Minimum direct gaps of crystals that contain oxygen

The minimum direct gaps of 12 crystals that contain oxygen were calculated with WC. The program was Elk 10.4.9. The results are in the table. The crystal structures were relaxed beforehand with PBE. Note the mean atomic mass column. It is taken from the formula, not from the calculations.

```
crystal	mean atomic mass (u)	minimum direct gap (eV)
GeO2 (P4_2/mnm)	34.88	1.134
ScGaCu2O4 (P-3m1)	38.22	1.283
TiO2 (P4_2/mnm)	26.62	1.815
Sr2ZrTiO6 (P4/mmm)	41.03	2.085
KNbO3 (P4mm)	36.00	2.428
HfPbO3 (R3m)	86.74	2.927
CaHfSO2 (P4/mmm)	56.53	2.692
BaTiO3 (R3m)	46.64	3.029
TiO2 (P2_1/c)	26.62	2.355
TiSiO4 (Cmmm)	23.32	1.027
HfO2 (P4_2/nmc)	70.16	4.636
WO3 (P6/mmm)	57.96	1.332
```

Sort the crystals by mean atomic mass. The minimum direct gap then mostly grows as well. So a higher mean atomic mass tends to mean a larger minimum direct gap. WO3 has a higher mean atomic mass than KNbO3 (57.96 u against 36.00 u). Yet its minimum direct gap is smaller: 1.332 eV against 2.428 eV. Of all the crystals, HfO2 has the largest minimum direct gap. It is 4.636 eV. At the other end stands TiSiO4, with 1.027 eV. These calculations do not show whether all of these crystals can be made. Some exist only on paper.